The table below gives the minimum direct gap and formation energy of 7 crystals that contain lithium, calculated with r2SCAN in VASP 6.6.1.

| crystal | minimum direct gap (eV) | formation energy (eV/atom) |
|---|---|---|
| LiTeH (Pmc2_1) | 2.5 | −0.497 |
| LiCu2SbS4 (I-42m) | 0.4 | −0.552 |
| LiBeAs (P6_3/mmc) | 2.3 | −0.557 |
| Li2ScSbS4 (C2/m) | 1.6 | −1.390 |
| Li7BiO6 (R3) | 2.8 | −1.867 |
| Li7TaO6 (R3) | 5.2 | −2.435 |
| LiLaZrHfO6 (I-4) | 4.3 | −3.511 |

On balance, a higher formation energy goes with a smaller minimum direct gap in this set. One departure from the trend involves LiTeH and Li2ScSbS4. The formation energy is −0.497 eV/atom for LiTeH and −1.390 eV/atom for Li2ScSbS4, whereas the minimum direct gap is 2.5 eV and 1.6 eV respectively, so the minimum direct gap of LiTeH is larger despite its higher formation energy.

A mean formation energy of −2.604 eV/atom is found for the 3 crystals that contain oxygen, and one of −0.749 eV/atom for those that do not. In terms of formation energy, LiTeH (−0.497 eV/atom) and LiLaZrHfO6 (−3.511 eV/atom) mark the two ends of the range.